## Calculated defect formation energy and outward shift of the neighbours for point defects in crystals that contain copper

For 9 point defects in crystals that contain copper we have calculated the defect formation energy and outward shift of the neighbours with PET-MAD-S 1.6, using UPET, and the results are collected in the following table.

| crystal | crystal structure | defect | defect formation energy (eV) | mean outward shift of neighbours (Å) |
|---|---|---|---|---|
| Cu2NF | P-4m2 | F vacancy, cell of 31 atoms | 3.784 | -0.2 |
| Cu3Sn | P6_3/mmc | Cu-on-Sn antisite, cell of 24 atoms | 0.409 | -0.1 |
| Al3CuPt | P3m1 | Pt vacancy, cell of 29 atoms | 3.623 | -0.1 |
| ThCu2 | P6/mmm | Th vacancy, cell of 35 atoms | 3.230 | 0.0 |
| AlCu | R-3m | Cu-on-Al antisite, cell of 32 atoms | 0.212 | 0.0 |
| BaGaCuP2 | I-4m2 | Ga vacancy, cell of 24 atoms | 1.768 | 0.0 |
| AlCuRu | Fmmm | Ru-on-Al antisite, cell of 24 atoms | 1.026 | 0.1 |
| AlNiCuAg | F-43m | Ag-on-Cu antisite, cell of 32 atoms | 0.524 | 0.1 |
| BaCuAs | P6_3/mmc | As vacancy, cell of 23 atoms | 4.008 | 0.3 |

For these crystals, knowing the outward shift of the neighbours tells us little about the defect formation energy, since the two are not clearly related here. The defect formation energy ranges from 0.212 eV for the Cu-on-Al antisite in AlCu up to 4.008 eV for the As vacancy in BaCuAs.